**Calculated net spin moment per atom and volume per atom of crystals of space group P2/m**

The following table gathers calculated net spin moment per atom and volume per atom for 11 crystals of space group P2/m. The calculations were performed in VASP 6.6.1 at the PBE+U level. The mean atomic mass depends only on the formula and is therefore not a calculated quantity.

| crystal | mean atomic mass (u) | net moment per atom (μB) | volume per atom (Å³) |
|---|---|---|---|
| Na5Ni9O16 | 30.0 | 0.167 | 10.4 |
| Na4Cr3CoO8 | 27.2 | 0.187 | 10.4 |
| CrFe5O8 | 32.8 | 0.714 | 11.1 |
| CoPtIr2O6 | 73.4 | 0.000 | 11.5 |
| Sr4CaMn5O15 | 36.2 | 0.148 | 11.5 |
| Na4Mn7CoO16 | 28.3 | 0.929 | 11.6 |
| Fe4PtO5 | 49.8 | 0.400 | 12.8 |
| Fe3Pb2O5 | 66.2 | 0.000 | 15.0 |
| Ba4CrPb3O12 | 70.7 | 0.100 | 15.4 |
| Ba2Fe3O5 | 52.2 | 0.000 | 16.2 |
| GdNiSi2Ge | 68.9 | 0.000 | 17.2 |

- A higher mean atomic mass tends to go with a smaller net spin moment per atom in this table.
- Compare Ba4CrPb3O12 with Ba2Fe3O5: the mean atomic mass is higher for Ba4CrPb3O12 (70.7 u, against 52.2 u), whereas the net spin moment per atom is larger (0.100 μB, against 0.000 μB).
- The tendency is also broken by CrFe5O8 and Na4Cr3CoO8. Of the two, CrFe5O8 has the higher mean atomic mass, 32.8 u as against 27.2 u, while its net spin moment per atom (0.714 μB) is nonetheless larger than that of Na4Cr3CoO8 (0.187 μB).